This record gives calculated maximum atomic spin moment and density of states near the Fermi level for 6 crystals that contain carbon. The calculations were run in ABINIT 10.8.3 with PBEsol.

\begin{tabular}{lrrr}
\hline
crystal & structure & max. spin moment of an atom (μB) & DOS within 0.2 eV of the Fermi level (states/eV per atom) \\
\hline
SrFeCO2 & P4/mmm & 2.08 & 0.34 \\
Mn3SnC & Pm-3m & 1.07 & 0.77 \\
VSiSnC & P3m1 & 2.14 & 0.58 \\
Ta2CrC3 & Immm & 1.93 & 0.38 \\
Mn3GaC & Pm-3m & 1.31 & 0.73 \\
Ta2CrC3 & P-3m1 & 1.65 & 0.40 \\
\hline
\end{tabular}

The maximum atomic spin moment was largest for VSiSnC (2.14 μB) and smallest for Mn3SnC (1.07 μB). A higher density of states near the Fermi level mostly went together with a smaller maximum atomic spin moment. The trend did not hold for VSiSnC compared with Ta2CrC3 (Immm). Although VSiSnC had the higher density of states near the Fermi level (0.58 states/eV per atom versus 0.38 states/eV per atom), its maximum atomic spin moment (2.14 μB) was larger than that of Ta2CrC3 (Immm) (1.93 μB).